For 11 crystals that contain molybdenum, we calculated the formation energy and mean nearest-neighbour distance with rev-vdW-DF2 in VASP 6.6.1, and the results are gathered in the table below. Unlike the other columns, the mean atomic mass needs no calculation of the crystal. The formula fixes it.

| crystal | structure | formation energy (eV/atom) | mean atomic mass (u) | mean nearest-neighbour distance (Å) |
|---|---|---|---|---|
| TiWMo2Te8 | Cm | -0.27 | 120 | 2.7385 |
| Mo4Te7Se | P3m1 | -0.30 | 113 | 2.7016 |
| NbMoTe2Se2 | P-6m2 | -0.57 | 100 | 2.6695 |
| ZrMoSe4 | P2/m | -0.84 | 84 | 2.6003 |
| W3MoTe2Se6 | P-6m2 | -0.44 | 115 | 2.5804 |
| TaWMo2Se8 | P3m1 | -0.67 | 99 | 2.5577 |
| TiMoTe2S2 | P3m1 | -0.78 | 77 | 2.5373 |
| ZrMoCl4 | P2/m | -1.28 | 55 | 2.5262 |
| NbMoSn2Se3S5 | Cm | -0.58 | 69 | 2.4980 |
| MoGeSe2S2 | Cm | -0.32 | 65 | 2.4404 |
| MoO3 | P2_1/c | -2.11 | 36 | 1.7685 |

Crystals with a higher mean atomic mass mostly have a larger mean nearest-neighbour distance as well, although this is a tendency rather than a strict rule. An exception appears with W3MoTe2Se6 and NbMoTe2Se2. The mean nearest-neighbour distance of W3MoTe2Se6 is smaller (2.5804 Å, against 2.6695 Å for NbMoTe2Se2), even though W3MoTe2Se6 has the higher mean atomic mass (115 u, against 100 u). Among these crystals, TiWMo2Te8 has the largest mean nearest-neighbour distance, at 2.7385 Å, and MoO3 the smallest mean nearest-neighbour distance, at 1.7685 Å.